We calculated the mean nearest-neighbour distance, density and transverse speed of sound of 13 crystals of space group P2/m with PET-MAD-S 1.6 in UPET. The results are collected in the table below.

| crystal | mean nearest-neighbour distance (Å) | density (g/cm³) | transverse speed of sound (km/s) |
|---|---|---|---|
| Mg2AlIn | 3.02 | 3.8 | 2.57 |
| In3SbAs2 | 2.87 | 6.9 | 2.09 |
| ZrNbMo2 | 2.82 | 8.8 | 2.44 |
| TaRe2Mo | 2.71 | 17.2 | 2.13 |
| Ti4Si3Ge | 2.60 | 4.9 | 2.86 |
| TaNbC2 | 2.23 | 11.0 | 3.45 |
| Hf3Nb3CN5 | 2.21 | 10.9 | 3.20 |
| ZrHfTiN3 | 2.21 | 8.9 | 3.94 |
| TiTaNb2C4 | 2.21 | 8.8 | 4.34 |
| TaMo3N4 | 2.19 | 10.7 | 3.93 |
| ZrTi2MoC4 | 2.19 | 6.3 | 5.04 |
| Ta2Mo2CN | 2.13 | 12.4 | 2.58 |
| NbVMo2O8 | 1.96 | 5.9 | 4.39 |

Crystals with a larger mean nearest-neighbour distance mostly have a lower transverse speed of sound. This is a tendency, not a strict rule. The tendency does not hold for ZrHfTiN3 and Ta2Mo2CN. For ZrHfTiN3, the mean nearest-neighbour distance is 2.21 Å and the transverse speed of sound is 3.94 km/s. For Ta2Mo2CN, they are 2.13 Å and 2.58 km/s. So ZrHfTiN3 has the larger mean nearest-neighbour distance but the higher transverse speed of sound.